For 6 crystals of three elements, the table gives the Fermi velocity and density of states near the Fermi level. These are calculated values, obtained with WC+SOC in Elk. Structures were relaxed with PBEsol first, and the properties were then calculated on those fixed structures with a different method. Unlike the other columns, the mean atomic mass comes from the formula alone and needs no calculation.

| crystal | structure | mean atomic mass (u) | mean Fermi velocity (×10⁵ m/s) | DOS within 0.2 eV of the Fermi level (states/eV per atom) |
|---|---|---|---|---|
| MnPtSb | half-Heusler | 123.9 | 7.5 | 0.269 |
| MnPdSb | half-Heusler | 94.4 | 8.0 | 0.268 |
| Li2AgBi | Heusler | 82.7 | 7.5 | 0.280 |
| Li2AgSn | Heusler | 60.1 | 10.5 | 0.291 |
| Li2InAg | Heusler | 59.1 | 10.9 | 0.304 |
| Li2AgGe | Heusler | 48.6 | 9.9 | 0.297 |

The Fermi velocity mostly follows the density of states near the Fermi level. Crystals whose density of states near the Fermi level is higher generally show a higher Fermi velocity. The trend does not hold for Li2AgBi compared with MnPdSb. Although Li2AgBi has the higher density of states near the Fermi level, 0.280 states/eV per atom against 0.268 states/eV per atom, its Fermi velocity of 7.5 ×10⁵ m/s is lower than the 8.0 ×10⁵ m/s of MnPdSb.